# Crystals that contain sulfur: band gaps

The values in the table are computed ones: the band gaps of 10 crystals that contain sulfur, from LDA runs in ABINIT. We did not relax the structures with the same method. They had been relaxed with PBE+D3(BJ) before these calculations. The mean atomic mass is included for reference and is simply worked out from the formula of each crystal.

\begin{tabular}{lrr}
\hline
crystal & band gap (eV) & mean atomic mass (u) \\
\hline
NbS2 (CdI2 type) & 0.00 & 52.3 \\
TiS2 (P-3m1) & 0.00 & 37.3 \\
ZrTiS4 (P-3m1) & 0.00 & 44.6 \\
Re2SeS3 (P3m1) & 0.00 & 91.3 \\
Sn2SeS3 (P3m1) & 0.45 & 68.8 \\
ZrS2 (CdI2 type) & 0.53 & 51.8 \\
Al4Te2SeS (P3m1) & 0.82 & 59.3 \\
SnS2 (P6\_3mc) & 0.86 & 60.9 \\
PtSO (R3m) & 1.05 & 81.0 \\
SiS2 (I-42d) & 2.66 & 30.7 \\
\hline
\end{tabular}

The band gap does not follow the mean atomic mass in any clear way across these crystals.